## Computed Poisson's ratio and effective electron mass for a set of crystals that contain sulfur

This table gives Poisson's ratio and effective electron mass for 7 crystals that contain sulfur. The values are not measured. They were calculated with PBEsol, using VASP.

```
crystal              structure  Poisson's ratio  electron mass (mₑ)
SrMoS4                  I4_1/a           0.3754               0.858
AlGa2Ag3S6                P31c           0.3473               0.326
Zn2HgSeS2                 P3m1           0.3401               0.072
ZnCu2SiS4                  I-4           0.3175               0.207
SrHfS3        cubic perovskite           0.2893               0.206
Zn3SiGe2C3S3              P31m           0.2406               0.344
Mg3ZnS2O2                 Cmmm           0.2335               0.352
```

The effective electron mass does not follow the Poisson's ratio in any clear way for these crystals. Of all crystals in the table, SrMoS4 has the highest Poisson's ratio and Mg3ZnS2O2 the lowest. If we take the 4 crystals that contain zinc, their average Poisson's ratio is 0.2829. The remaining crystals average 0.3373. Some of these crystals exist only on paper. Calculations like these do not show which of them can be made.